## Calculated mean nearest-neighbour distance and layer spacing for sheets that contain sulfur

This table lists the mean nearest-neighbour distance and layer spacing of 14 sheets that contain sulfur. We calculate all values with PBE+D3(BJ) in the unnamed code.

| crystal | form | mean nearest-neighbour distance (Å) | layer spacing (Å) |
|---|---|---|---|
| MoS2 | 3 layers | 2.401 | 6.01 |
| TaS2 | turned 180°, S over a hollow | 2.468 | 5.88 |
| GaInS2 | 3 layers | 2.443 | 7.87 |
| NbSeS | 3 layers | 2.510 | 6.17 |
| TiSnSe2S2 | 2 layers | 2.505 | 5.93 |
| W2MoS6 | 3 layers | 2.404 | 6.04 |
| BiSb3Te5S | 2 layers | 2.812 | 6.15 |
| Hf2Se3S3 | 2 layers | 2.450 | 9.04 |
| NbIr2BiS8 | 2 layers | 2.419 | 5.58 |
| TaVS5 | 2 layers | 2.236 | 8.42 |
| W4S3O5 | 2 layers | 2.125 | 5.86 |
| SiSeS | 5 layers | 2.372 | 5.89 |
| NbS2 | 2 layers | 2.468 | 5.80 |
| AlGa2In3Se3S3 | 3 layers | 2.490 | 8.04 |

Knowing the layer spacing of a crystal here tells little about its mean nearest-neighbour distance. The table's largest mean nearest-neighbour distance belongs to BiSb3Te5S (2.812 Å), its smallest to W4S3O5 (2.125 Å).